For 13 crystals that contain indium, the elastic constant C11, estimated Vickers hardness and Debye temperature were calculated with PBEsol+D3(BJ) using SIESTA 5.4.2. The results are given below.

<table>
<tr><th>crystal</th><th>C11 (GPa)</th><th>estimated Vickers hardness (GPa)</th><th>elastic Debye temperature (K)</th></tr>
<tr><td>InSb (zinc blende)</td><td>65.5</td><td>3</td><td>197.64</td></tr>
<tr><td>InAs (wurtzite)</td><td>96.0</td><td>4</td><td>233.13</td></tr>
<tr><td>InAs (Pa-3)</td><td>96.0</td><td>4</td><td>232.98</td></tr>
<tr><td>InAs (zinc blende)</td><td>83.7</td><td>4</td><td>237.08</td></tr>
<tr><td>In2AsP (P-4m2)</td><td>110.2</td><td>4</td><td>262.90</td></tr>
<tr><td>InP (zinc blende)</td><td>95.5</td><td>5</td><td>289.41</td></tr>
<tr><td>AlInAs2 (P3m1)</td><td>112.8</td><td>5</td><td>289.74</td></tr>
<tr><td>InP (wurtzite)</td><td>114.7</td><td>5</td><td>290.86</td></tr>
<tr><td>AlIn5P6 (P3m1)</td><td>119.0</td><td>5</td><td>310.65</td></tr>
<tr><td>GaIn3P4 (P-43m)</td><td>104.8</td><td>5</td><td>318.12</td></tr>
<tr><td>AlInP2 (P3m1)</td><td>130.6</td><td>6</td><td>367.72</td></tr>
<tr><td>In3BP4 (P-43m)</td><td>121.7</td><td>6</td><td>353.36</td></tr>
<tr><td>InAlN2 (P3m1)</td><td>262.1</td><td>11</td><td>519.94</td></tr>
</table>

The elastic constant C11 is mostly higher where the Debye temperature is higher, though not in every case. The tendency does not hold for InAs (zinc blende) and InAs (Pa-3). The Debye temperature of InAs (zinc blende) is higher, 237.08 K against 232.98 K, but its elastic constant C11, 83.7 GPa, is lower than that of InAs (Pa-3), 96.0 GPa. Down one group of the periodic table, the series InP (zinc blende) 95.5 GPa, InAs (zinc blende) 83.7 GPa, InSb 65.5 GPa shows an elastic constant C11 that falls step by step.